Crystals of space group Cm: band gaps

We calculated the band gaps of 16 crystals of space group Cm. The method was HSE06+D3(BJ)-ATM. The calculations ran in the unnamed code. These calculations start from structures relaxed with PBEsol. Note the difference between the columns. The mean atomic mass follows from the formula, not from the calculations.

| crystal | band gap (eV) | mean atomic mass (u) |
|---|---|---|
| In3Ag5O4 | 0.2 | 79.0 |
| Zn3HgTeS3 | 0.9 | 77.6 |
| Al5In2Sb4AsP2 | 1.2 | 70.6 |
| In3Cu5O4 | 0.0 | 60.5 |
| Zn5Se2S3 | 2.9 | 58.1 |
| LaScTa2O8 | 5.0 | 56.1 |
| TiNb2WO8 | 0.0 | 45.5 |
| Sc2AlIn3N6 | 2.3 | 45.4 |
| Na5In3O4 | 0.0 | 43.6 |
| LaScNb2O8 | 4.4 | 41.5 |
| TiNb2MoO8 | 0.0 | 38.1 |
| Li5In3O4 | 0.0 | 36.9 |
| Al3Ga2InN6 | 3.2 | 34.9 |
| TiNb2VO8 | 0.0 | 34.4 |
| YAl3Ga2N6 | 3.7 | 32.8 |
| ScAl3Ga2N6 | 4.3 | 29.1 |

Group the crystals by whether they contain scandium. There are 4 that do, with a mean band gap of 4.0 eV. The others have a mean band gap of 1.0 eV. Compare the band gap with the mean atomic mass. No clear pattern appears.